This table covers 7 crystals of space group P6_3mc that contain sulfur. The columns give lattice parameter a, density and formation energy, calculated with MACE-MPA-0+D3(BJ) using MACE 0.3.16. The mean atomic mass is not a result of the calculations. It follows from the formula.

<table>
<tr><th>crystal</th><th>a (Å)</th><th>density (g/cm³)</th><th>mean atomic mass (u)</th><th>formation energy (eV/atom)</th></tr>
<tr><td>ZnS</td><td>3.8042</td><td>4.148</td><td>49</td><td>-0.87</td></tr>
<tr><td>CdZnS2</td><td>3.9601</td><td>4.511</td><td>60</td><td>-0.75</td></tr>
<tr><td>SnS2</td><td>3.6574</td><td>4.562</td><td>61</td><td>-0.56</td></tr>
<tr><td>GaInSeS</td><td>3.8385</td><td>4.705</td><td>74</td><td>-0.56</td></tr>
<tr><td>ZnHgS2</td><td>3.9758</td><td>6.070</td><td>83</td><td>-0.50</td></tr>
<tr><td>In2SeS</td><td>3.9580</td><td>4.913</td><td>85</td><td>-0.55</td></tr>
<tr><td>WSeS</td><td>3.2131</td><td>8.388</td><td>98</td><td>-0.76</td></tr>
</table>

- Sorting by the density roughly sorts the crystals by the mean atomic mass as well, in the same direction.
- One exception involves ZnHgS2 and In2SeS. Of the two, ZnHgS2 has the higher density, 6.070 g/cm³ to 4.913 g/cm³. Its mean atomic mass, at 83 u, is lower than the 85 u of In2SeS.
- Despite its heavier atoms, In2SeS has the lower density. Its volume per atom is 28.79 Å³, while that of ZnHgS2 is 22.57 Å³. The extra volume outweighs the extra mass.